Below are the calculated volumes per atom of 12 crystals of space group Cmmm that contain tungsten. The calculations used MACE-MPA-0 as implemented in MACE. The mean atomic mass is not a result of the calculations, but follows directly from the chemical formula.

| crystal | volume per atom (Å³) | mean atomic mass (u) |
|---|---|---|
| TaWSe4 | 22.6 | 113 |
| ZrW | 18.8 | 138 |
| TaNbW4 | 16.7 | 168 |
| TiW2 | 16.1 | 139 |
| TaWGe4 | 15.9 | 109 |
| RuW | 15.1 | 142 |
| Sr4WMoO8 | 14.9 | 54 |
| VW | 14.9 | 117 |
| WSiGe | 14.4 | 95 |
| VW3Si8 | 13.4 | 69 |
| Ru3WO8 | 11.2 | 51 |
| Ti3WO8 | 11.1 | 38 |

Of all the entries, TaWSe4 reaches the largest volume per atom and Ti3WO8 the smallest, with 22.6 Å³ and 11.1 Å³ respectively. Crystals with a higher mean atomic mass tend to have a larger volume per atom as well, though not in every case. The comparison of RuW with TaWSe4 runs against the tendency: the mean atomic mass of RuW is higher (142 u against 113 u), whereas its volume per atom is smaller (15.1 Å³ against 22.6 Å³). Likewise, VW has the higher mean atomic mass when set against TaWGe4, at 117 u versus 109 u, while its volume per atom, at 14.9 Å³, is smaller than the 15.9 Å³ of TaWGe4. Among the 3 crystals that contain oxygen, the volume per atom averages 12.4 Å³. For the remaining crystals, the average is 16.4 Å³.